For 7 crystals of space group P4/mmm, the elastic constant C13, elastic constant C12 and shear modulus were obtained from optB88-vdW calculations carried out with CP2K, and the results are collected in the following table.

```
crystal,C13 (GPa),C12 (GPa),shear modulus (GPa)
TaVC2,116.84,210,216.1
NbMo3,142.85,145,102.6
TiTaC2,125.44,181,214.0
HfTiC2,104.89,136,179.8
KCuF2,31.33,58,14.3
SnPbTeS,9.12,42,26.1
HfTiCN,113.68,143,197.2
```

As a rule, those crystals whose shear modulus is higher also have an elastic constant C12 that is higher. An exception is HfTiC2 compared with NbMo3. Its shear modulus is higher: 179.8 GPa versus 102.6 GPa. Its elastic constant C12 is lower: 136 GPa versus 145 GPa. Of all the entries, TaVC2 shows the highest shear modulus (216.1 GPa) and KCuF2 the lowest (14.3 GPa).